Table of heat capacity at 300 K, Grüneisen parameter and transverse speed of sound for crystals that contain palladium

For 15 crystals that contain palladium we calculated heat capacity at 300 K, Grüneisen parameter and transverse speed of sound with PBEsol, using VASP, and collected the results in the table.

```
crystal,structure,isobaric heat capacity at 300 K (J/(K·mol of atoms)),Grüneisen parameter at 300 K,transverse speed of sound (km/s)
Pd3Pt,Cu3Au type,26,2.293,2.00
BaPd2,cubic Laves,25,1.952,1.83
SrPd,Cmcm,25,1.243,1.84
SrPd5,P6/mmm,25,1.855,2.43
TaPd,P4/mmm,25,2.180,2.39
Pd2PtTe6,R-3,25,1.284,1.92
MgPdBi,half-Heusler,25,1.723,1.81
Ga2Pd,antifluorite,25,1.671,1.53
Sc2NiPdSb2,P-4m2,24,1.656,2.91
Sc4Ni3PdSb4,P-43m,24,1.630,3.07
LiScPd2,P4/mmm,23,1.798,2.45
AlPd,P2_13,23,1.971,3.04
PdSi,Pnma,23,1.741,2.96
LiAl2Pd,Heusler,22,1.747,3.50
CoPdO2,R-3m,18,1.420,3.32
```

There is a tendency for the heat capacity at 300 K to be lower in crystals whose transverse speed of sound is higher. Compare Pd3Pt with MgPdBi. With 2.00 km/s, Pd3Pt has a higher transverse speed of sound than MgPdBi (1.81 km/s), and still its heat capacity at 300 K of 26 J/(K·mol of atoms) is higher than that of MgPdBi, which is 25 J/(K·mol of atoms). We find a further exception in Sc4Ni3PdSb4 and LiScPd2. Here Sc4Ni3PdSb4 has the higher transverse speed of sound, 3.07 km/s versus 2.45 km/s, while its heat capacity at 300 K of 24 J/(K·mol of atoms) is higher than the value of 23 J/(K·mol of atoms) for LiScPd2. The transverse speed of sound ranges from 1.53 km/s for Ga2Pd up to 3.50 km/s for LiAl2Pd.